Band gap and effective hole mass calculated for sheets that contain sulfur

The band gap and effective hole mass shown here were obtained from r2SCAN+D4 calculations in VASP for 6 sheets that contain sulfur. All crystals had first been relaxed with PBE+D3(BJ), and these structures were then used for the calculations.

```
crystal             form  band gap (eV)  hole mass (mₑ)
MgAl2S4         2 layers          2.528            0.68
In4Se3S         2 layers          1.517            2.69
Al2SeS          3 layers          1.849            4.39
In6TeSe4S   single layer          1.956            0.32
Ga2In4Se5S      2 layers          1.521            2.24
Bi2Te2S         3 layers          0.614            0.53
```

The effective hole mass ranged from 0.32 mₑ for In6TeSe4S to 4.39 mₑ for Al2SeS. I looked for a link between effective hole mass and band gap but found none that was clear in these data.